## Results for calcium-doped crystals: change in volume per atom, maximum gap near the Fermi level, distance to the site's neighbours and substitution energy

Below are change in volume per atom, maximum gap near the Fermi level, distance to the site's neighbours and substitution energy of 8 calcium-doped crystals. All values come from PBE calculations run in VASP.

```json
[
  {"crystal": "BaSrF4", "crystal structure": "R-3m", "defect": "Ca-doped, cell of 24 atoms", "change in volume (%)": -1.918, "max. gap near the Fermi level (eV)": 6.34, "mean distance to neighbours (Å)": 2.50, "substitution energy (eV)": 0.3},
  {"crystal": "LaLuO3", "crystal structure": "P3m1", "defect": "Ca-doped, cell of 30 atoms", "change in volume (%)": 1.360, "max. gap near the Fermi level (eV)": 4.29, "mean distance to neighbours (Å)": 2.33, "substitution energy (eV)": 3.7},
  {"crystal": "Sr2HfO4", "crystal structure": "Pbam", "defect": "Ca-doped, cell of 28 atoms", "change in volume (%)": -1.355, "max. gap near the Fermi level (eV)": 3.50, "mean distance to neighbours (Å)": 2.53, "substitution energy (eV)": -0.3},
  {"crystal": "Sr2TiSnO6", "crystal structure": "I4/m", "defect": "Ca-doped, cell of 40 atoms", "change in volume (%)": -0.696, "max. gap near the Fermi level (eV)": 2.82, "mean distance to neighbours (Å)": 2.82, "substitution energy (eV)": 0.2},
  {"crystal": "K2PH4N", "crystal structure": "Pm", "defect": "Ca-doped, cell of 32 atoms", "change in volume (%)": -3.842, "max. gap near the Fermi level (eV)": 1.95, "mean distance to neighbours (Å)": 3.09, "substitution energy (eV)": -0.2},
  {"crystal": "Na3WN3", "crystal structure": "Cc", "defect": "Ca-doped, cell of 28 atoms", "change in volume (%)": 2.059, "max. gap near the Fermi level (eV)": 1.53, "mean distance to neighbours (Å)": 2.42, "substitution energy (eV)": -1.0},
  {"crystal": "BaPt2S3", "crystal structure": "P4_12_12", "defect": "Ca-doped, cell of 24 atoms", "change in volume (%)": -1.134, "max. gap near the Fermi level (eV)": 1.03, "mean distance to neighbours (Å)": 3.47, "substitution energy (eV)": 0.8},
  {"crystal": "YSc2InN4", "crystal structure": "I4/mmm", "defect": "Ca-doped, cell of 32 atoms", "change in volume (%)": 1.427, "max. gap near the Fermi level (eV)": 0.86, "mean distance to neighbours (Å)": 2.46, "substitution energy (eV)": 2.4}
]
```

The substitution energy ranges from −1.0 eV for Ca-doped Na3WN3 to 3.7 eV for Ca-doped LaLuO3. In this set, the substitution energy does not follow the distance to the site's neighbours in any clear way. With almost equal distance to the site's neighbours, 2.50 Å for Ca-doped BaSrF4 and 2.46 Å for Ca-doped YSc2InN4, the two still differ clearly in substitution energy, at 0.3 eV and 2.4 eV.

The defect energies assume neutral defects and atoms exchanged with the pure elements.